Crystals of space group F-43m: volume per atom, density and formation energy

This table contains calculated volume per atom, density and formation energy for 14 crystals of space group F-43m. Method: SevenNet-0. Program: SevenNet. Mean atomic mass: obtained from the formula, not computed.

| crystal | volume per atom (Å³) | mean atomic mass (u) | density (g/cm³) | formation energy (eV/atom) |
|---|---|---|---|---|
| MgAl2N2F2 | 11.5 | 20.61 | 3.0 | -1.732 |
| LaScAl4 | 20.5 | 48.63 | 3.9 | -0.494 |
| MgGa2N2F2 | 12.7 | 32.82 | 4.3 | -1.173 |
| CsKGaAgF6 | 17.2 | 46.36 | 4.5 | -2.422 |
| KNaNbSbO6 | 13.0 | 37.27 | 4.8 | -2.012 |
| MgIn2N2F2 | 15.0 | 45.71 | 5.1 | -0.909 |
| BaCdFeH6 | 11.0 | 34.63 | 5.2 | -0.200 |
| KSrLaTeO6 | 15.5 | 48.92 | 5.2 | -1.980 |
| NaCaHfNbO6 | 13.4 | 43.05 | 5.3 | -2.867 |
| LaTiAlSnO6 | 11.6 | 42.85 | 6.1 | -2.776 |
| SrCdCuPd | 21.4 | 92.50 | 7.2 | -0.236 |
| BaNaHfBiO6 | 14.8 | 64.38 | 7.2 | -2.257 |
| Zn2GaPt | 15.3 | 98.89 | 10.8 | -0.295 |
| Lu4CdPt | 25.1 | 167.90 | 11.1 | -0.638 |

The data give no consistent trend of formation energy with mean atomic mass. For LaScAl4 and KSrLaTeO6, the mean atomic mass is 48.63 u and 48.92 u respectively, nearly the same, whereas the formation energy is -0.494 eV/atom and -1.980 eV/atom. The series MgAl2N2F2 -1.732 eV/atom, MgGa2N2F2 -1.173 eV/atom, MgIn2N2F2 -0.909 eV/atom shows the formation energy rising at each step as the varied element moves down its group. Across the table, the formation energy ranges from -2.867 eV/atom for NaCaHfNbO6 to -0.200 eV/atom for BaCdFeH6.